For 9 crystals that contain tin, the volume per atom and formation energy were calculated with PW91 using VASP 6.6.1, and the results are given below.

| crystal | structure | volume per atom (Å³) | formation energy (eV/atom) |
|---|---|---|---|
| MgSnB2O6 | R-3 | 9.899 | −2.401 |
| ZrHfSnO6 | P3m1 | 11.118 | −2.858 |
| BaSnB2O6 | R-3 | 13.277 | −2.502 |
| Sn3N4 | I-43d | 15.287 | 0.328 |
| Cu5AgSn6 | R-3 | 20.160 | −0.006 |
| Si3Ge3Sn2 | Cm | 25.312 | 0.080 |
| Si3GeSn2 | Cm | 25.911 | 0.114 |
| SiSn | Cm | 27.934 | 0.152 |
| Ge3Sn | Fmm2 | 28.657 | 0.108 |

Where the formation energy is higher, the volume per atom is usually larger too. Against this tendency, Sn3N4 combines a higher formation energy than Ge3Sn (0.328 eV/atom against 0.108 eV/atom) with a volume per atom that is smaller (15.287 Å³ against 28.657 Å³). The highest formation energy in the table belongs to Sn3N4 (0.328 eV/atom), the lowest to ZrHfSnO6 (−2.858 eV/atom). Whether each of these crystals can be made is not shown by calculations of this kind. Some of them exist only on paper.